The table below lists the density and maximum atomic spin moment of 15 crystals of space group I-4m2, calculated with PBE in VASP.

```
crystal,density (g/cm³),max. spin moment of an atom (μB)
TiTaO4,6.37,0.7
NbMnO4,4.75,3.6
MnS,3.51,4.0
MnSe,4.54,4.1
MnO,4.63,4.1
Li2InFeS4,3.63,3.4
FeCoNi2,8.70,2.7
FeCoB2,7.13,1.6
MnCoB2,7.00,1.7
TiAg2PbO4,7.73,0.2
HfVNiSi2,7.78,0.2
ZrMnCrOs,10.95,1.7
FeS,4.35,2.3
MnTe,4.93,4.1
Mn3SeS2,3.61,4.4
```

Averaged over the 8 crystals that contain manganese, the maximum atomic spin moment is 3.5 μB. For the remaining crystals the mean is 1.6 μB. For most pairs of crystals, the one with the higher density has the smaller maximum atomic spin moment. The comparison of FeCoNi2 with TiTaO4 departs from the trend: the density is 8.70 g/cm³ for FeCoNi2 and 6.37 g/cm³ for TiTaO4, but the maximum atomic spin moment is 2.7 μB and 0.7 μB, so FeCoNi2 has the larger value.